The table lists mean nearest-neighbour distance and surface energy for 10 films that contain nickel. I calculated every value with PET-OMat-S, running UPET.

```
crystal          crystal structure    film  mean nearest-neighbour distance (Å)  surface energy (J/m²)
TiNi3(0001)               P6_3/mmc  14.4 Å                                 2.49                    2.1
NiPd2RuGe2(001)              P-4m2  19.5 Å                                 2.48                    1.1
NiSi(001)                     Pnma  14.0 Å                                 2.28                    1.8
NiCu(100)                     C2/m  12.1 Å                                 2.46                    1.8
FeCo2Ni2(110)               I4/mmm   5.3 Å                                 2.43                    2.5
Al3NiPd(11-20)                P3m1   8.1 Å                                 2.47                    1.4
Ni4BiAs3(100)                 Imm2   3.7 Å                                 2.34                    0.4
Ni3Ir(11-20)                  R-3m   7.8 Å                                 2.44                    2.4
GdNiSi(100)                 P4/nmm  10.1 Å                                 2.49                    1.1
Ni2SiGe(001)                  P2_1   9.2 Å                                 2.31                    0.7
```

For these crystals, the surface energy does not follow the mean nearest-neighbour distance in any obvious way.